The table below lists the density of states near the Fermi level, mean nearest-neighbour distance and density of 18 elemental crystals, all calculated with PBEsol in VASP.

| crystal | DOS within 0.2 eV of the Fermi level (states/eV per atom) | mean nearest-neighbour distance (Å) | density (g/cm³) |
|---|---|---|---|
| Fe (bcc) | 0.9 | 2.41 | 8.566 |
| Ni (P6_3/mmc) | 1.8 | 2.45 | 9.389 |
| Ge (R-3) | 0.1 | 2.48 | 5.889 |
| Cr (fcc) | 1.8 | 2.53 | 7.558 |
| Pd (I4/mmm) | 1.5 | 2.68 | 12.053 |
| Au (R-3m) | 0.3 | 2.86 | 19.230 |
| Cd (P6/mmm) | 0.4 | 2.92 | 8.656 |
| In (Pm-3m) | 0.5 | 3.01 | 6.977 |
| Sn (I4_1/amd) | 0.5 | 3.02 | 7.346 |
| Sn (Pm-3m) | 0.6 | 3.03 | 7.063 |
| Li (R-3m) | 0.5 | 3.04 | 0.574 |
| Zr (bcc) | 1.7 | 3.05 | 6.943 |
| Mg (bcc) | 0.4 | 3.08 | 1.799 |
| Sn (I-43d) | 0.6 | 3.21 | 7.351 |
| Sb (bcc) | 0.6 | 3.22 | 7.832 |
| Gd (bcc) | 1.9 | 3.42 | 8.476 |
| Y (bcc) | 2.5 | 3.44 | 4.725 |
| Cs (bcc) | 1.3 | 5.20 | 2.035 |

Sorted from the highest density of states near the Fermi level to the lowest density of states near the Fermi level, the list starts with Y at 2.5 states/eV per atom and ends with Ge at 0.1 states/eV per atom. Knowing the mean nearest-neighbour distance of a crystal in this table tells you little about its density of states near the Fermi level. The mean nearest-neighbour distance of Sn (Pm-3m) (3.03 Å) is very close to that of Zr (3.05 Å), while the density of states near the Fermi level is clearly different: 0.6 states/eV per atom for Sn (Pm-3m) and 1.7 states/eV per atom for Zr.